Computed values for crystals of space group C222 that contain oxygen: lattice parameter a, density and lattice parameter b

Calculations with LDA in SIESTA give the lattice parameter a, density and lattice parameter b of the 9 crystals of space group C222 that contain oxygen listed in the table below. The mean atomic mass needs no calculation of this kind, since the formula determines it.

\begin{tabular}{lrrrr}
\hline
crystal & a (Å) & density (g/cm³) & mean atomic mass (u) & b (Å) \\
\hline
Si2GeO6 & 5.107 & 2.92 & 25.0 & 8.87 \\
Si2SnO6 & 5.204 & 3.21 & 30.1 & 9.24 \\
HfSi2O6 & 5.150 & 3.70 & 36.7 & 9.71 \\
Ge2SnO6 & 5.409 & 3.78 & 40.0 & 9.42 \\
Ti3VO8 & 5.283 & 4.12 & 26.9 & 9.32 \\
ZrTi3O8 & 5.370 & 4.25 & 30.2 & 9.82 \\
HfTi3O8 & 5.361 & 5.33 & 37.5 & 9.75 \\
Hf2TiVO8 & 5.420 & 6.67 & 48.6 & 9.89 \\
Hf3VO8 & 5.483 & 7.77 & 59.5 & 10.13 \\
\hline
\end{tabular}

Crystals with a larger lattice parameter a tend to have a higher density as well, though the rule is not without exceptions. Exceptions exist, and Ge2SnO6 and HfTi3O8 provide one. Although Ge2SnO6 has the larger lattice parameter a of the two, 5.409 Å against 5.361 Å, its density of 3.78 g/cm³ is lower than that of HfTi3O8, 5.33 g/cm³. Compare Ge2SnO6 and Hf2TiVO8, whose lattice parameter a values, 5.409 Å and 5.420 Å, nearly coincide. The density is 3.78 g/cm³ for Ge2SnO6 and 6.67 g/cm³ for Hf2TiVO8, a clear difference. The largest lattice parameter a in the table belongs to Hf3VO8 (5.483 Å), the smallest to Si2GeO6 (5.107 Å).

LDA usually gives volumes slightly smaller than measured, and so densities slightly too high.